**Calculated density and mean nearest-neighbour distance of crystals that contain silicon**

The following table gives calculated values for 16 crystals that contain silicon: the density and mean nearest-neighbour distance, obtained with rSCAN in VASP. The mean atomic mass is simply worked out from the formula, not obtained from the calculations.

```
crystal      structure  density (g/cm³)  mean atomic mass (u)  mean nearest-neighbour distance (Å)
HfSi              Cmmm             9.80                 103.3                                2.695
SiPbP2           I-42d             5.45                  74.3                                2.425
SiGe              Iba2             4.25                  50.4                                2.371
Si2Ge         I4_1/amd             3.40                  42.9                                2.374
Si2GeSn            R3m             4.21                  61.9                                2.460
Si2SnO6             C2             3.58                  30.1                                1.650
ZrPtSi2         Pmc2_1             8.57                  85.6                                2.554
Ru4Si3Pb            R3             9.89                  87.0                                2.441
Ni3Pd3Si2Ge        P-6             9.03                  69.3                                2.376
Si7Sn             Pmm2             3.02                  39.4                                2.380
Pt2Si         P6_3/mmc            15.45                 139.4                                2.495
W2MoSi4Ge2        Fmm2             9.55                  80.1                                2.597
RuSi         CsCl type             8.61                  64.6                                2.529
MoSiGe          P3_212             7.68                  65.6                                2.600
Si7C              Pmm2             2.51                  26.1                                2.135
TiPt6Si2           P-6            15.68                 141.6                                2.492
```

With 2.695 Å, the mean nearest-neighbour distance of HfSi is the largest in the table. The mean nearest-neighbour distance of Si2SnO6, 1.650 Å, is the smallest. Crystals with a larger mean nearest-neighbour distance tend to have a higher mean atomic mass as well, though not without exception. Compare MoSiGe with Ru4Si3Pb: the mean nearest-neighbour distance is larger for MoSiGe (2.600 Å) than for Ru4Si3Pb (2.441 Å), while the mean atomic mass of MoSiGe (65.6 u) is lower than that of Ru4Si3Pb (87.0 u). This is an exception to the tendency. The tendency is broken once more by W2MoSi4Ge2 and TiPt6Si2. For W2MoSi4Ge2 we find a mean nearest-neighbour distance of 2.597 Å, and for TiPt6Si2 one of 2.492 Å, so W2MoSi4Ge2 has the larger mean nearest-neighbour distance. Its mean atomic mass, however, is 80.1 u and therefore lower than the 141.6 u found for TiPt6Si2. Compare Pt2Si and RuSi. With a mean nearest-neighbour distance of 2.495 Å and 2.529 Å, they are almost alike in this respect, yet the mean atomic mass is 139.4 u for Pt2Si and 64.6 u for RuSi.